Using PBEsol in VASP 6.6.1, we calculated the formation energy and density of 16 crystals of three elements, and the results are collected in the table below. The mean atomic mass needs no calculation of this kind, as it follows from the formula alone.

```
crystal            mean atomic mass (u)  formation energy (eV/atom)  density (g/cm³)
Na3Li2F5 (R-3m)                    17.8                      -2.781             2.79
ScB3N4 (Cm)                        16.7                      -1.071             3.27
Sc3AlPb (Pm-3m)                    73.8                       0.067             4.74
YAl2N3 (Immm)                      30.8                      -1.307             4.86
CoP2O6 (P4_2/mnm)                  24.1                      -1.579             4.93
Ga2AsN (Pm)                        57.1                      -0.159             5.74
Tl6I3N (Fm-3m)                    162.1                       0.047             6.87
Sc2HfN3 (Immm)                     51.7                      -2.143             7.68
ErZrC2 (R-3m)                      70.6                      -0.416             8.59
SnPb2C3 (Imm2)                     94.9                       1.218             9.02
LiAg2Bi (Heusler)                 107.9                      -0.129             9.12
Pd4SiGe (Pmc2_1)                   87.7                      -0.656            10.10
InTlBi2 (P4/mmm)                  184.3                       0.024            10.47
Hf5CrN6 (P4/mmm)                   85.7                      -1.737            12.93
Fe3Pd2Re3 (Amm2)                  117.4                       0.078            14.87
TaVIr2 (P4/mmm)                   154.1                      -0.550            17.61
```

A higher formation energy tends to go with a higher mean atomic mass in this table. The trend is not without exceptions. The formation energy of Sc3AlPb is higher than that of TaVIr2, 0.067 eV/atom compared with -0.550 eV/atom, but the mean atomic mass of Sc3AlPb is lower: 73.8 u against 154.1 u. For formation energy, SnPb2C3 sits at the upper end of the table with 1.218 eV/atom and Na3Li2F5 at the lower end with -2.781 eV/atom.